The table lists the minimum direct gap and electronic permittivity of 13 crystals of four elements, as calculated with r2SCAN in the unnamed code.

| crystal | structure | minimum direct gap (eV) | electronic relative permittivity |
|---|---|---|---|
| Sc3AlInN5 | Cm | 1.81 | 7.95 |
| ZnAu2SiS4 | Pmn2_1 | 1.92 | 6.80 |
| SrCuTeF | P4/nmm | 1.85 | 6.03 |
| GeSnSeS3 | P1 | 2.35 | 5.49 |
| Zn3Be2SeS4 | R3m | 2.69 | 5.42 |
| YScV2O8 | I-4 | 2.94 | 5.06 |
| LuYV2O8 | I-4 | 3.06 | 4.72 |
| Ca2CdSe2F2 | P-4m2 | 2.54 | 4.68 |
| K2TaSbO6 | Fm-3m | 3.40 | 4.18 |
| SrPtTeO6 | P312 | 2.82 | 4.06 |
| Al2SiGeO7 | Cm | 4.55 | 3.00 |
| Ca2PH3O6 | P-62m | 2.06 | 2.98 |
| Na2MgC2O6 | R-3 | 5.38 | 2.41 |

Among these crystals, the minimum direct gap of Na2MgC2O6 is the largest, at 5.38 eV. That of Sc3AlInN5 is the smallest, at 1.81 eV. The minimum direct gap broadly runs against the electronic permittivity: where the electronic permittivity is higher, the minimum direct gap is mostly smaller.

One exception concerns YScV2O8 and Ca2PH3O6. The electronic permittivity is higher for YScV2O8 (5.06) than for Ca2PH3O6 (2.98), while the minimum direct gap of YScV2O8, at 2.94 eV, is larger than that of Ca2PH3O6, at 2.06 eV. Although the electronic permittivity of Al2SiGeO7 (3.00) is close to that of Ca2PH3O6 (2.98), their minimum direct gap differs clearly: 4.55 eV against 2.06 eV.